What follows are the calculated Young's modulus, elastic constant C12, elastic constant C11 and elastic constant C44 of 12 crystals with the rock-salt structure. The method was SCAN, and the program was VASP 6.6.1.

| crystal | Young's modulus (GPa) | C12 (GPa) | C11 (GPa) | C44 (GPa) |
|---|---|---|---|---|
| VC | 600 | 168.9 | 672.6 | 247 |
| ZrC | 413 | 107.8 | 479.2 | 163 |
| TaN | 300 | 155.1 | 777.0 | 45 |
| InN | 284 | 140.7 | 310.6 | 136 |
| SnSe | 80 | 11.6 | 138.3 | 20 |
| PbSe | 76 | 15.2 | 131.9 | 19 |
| PbTe | 67 | 6.5 | 117.7 | 16 |
| InSe | 42 | 58.9 | 76.1 | 22 |
| RbF | 38 | 13.6 | 69.8 | 9 |
| CsF | 30 | 13.6 | 56.2 | 7 |
| NaI | 26 | 10.2 | 40.1 | 7 |
| CsI | 12 | 1.4 | 25.2 | 2 |

In most cases, the crystals with the higher elastic constant C11 also show the higher Young's modulus. The tendency does not hold for TaN and VC. Of the two, TaN has the higher elastic constant C11, at 777.0 GPa compared with 672.6 GPa. But its Young's modulus of 300 GPa is lower than the 600 GPa of VC. Of all the crystals here, VC has the highest Young's modulus, at 600 GPa. CsI has the lowest, at 12 GPa.